# Calculated band gaps for crystals that contain yttrium

The table lists the band gaps of 11 crystals that contain yttrium, as calculated with r2SCAN in VASP. The mean atomic mass is not a calculated result but follows from the formula.

```
crystal             band gap (eV)  mean atomic mass (u)
YScSi2O7 (C2/m)               5.2                    27
LuYSc2O6 (R32)                4.2                    45
YScInN3 (Pm)                  1.6                    48
Y6ScInN8 (R-3m)               0.8                    50
YScIn2N4 (R3m)                1.5                    52
YCo2 (cubic Laves)            0.0                    69
Cs2YAgBr6 (Fm-3m)             3.9                    94
Y2CuAu (Heusler)              0.0                   110
Y3Au3Sb4 (I-43d)              0.8                   134
YPt3B (R-3m)                  0.0                   137
YHg (rock salt)               0.0                   145
```

Crystals with a higher mean atomic mass tend to have a smaller band gap. Cs2YAgBr6 does not follow this tendency. Compared with Y6ScInN8, it has the higher mean atomic mass (94 u against 50 u), but the larger band gap (3.9 eV against 0.8 eV).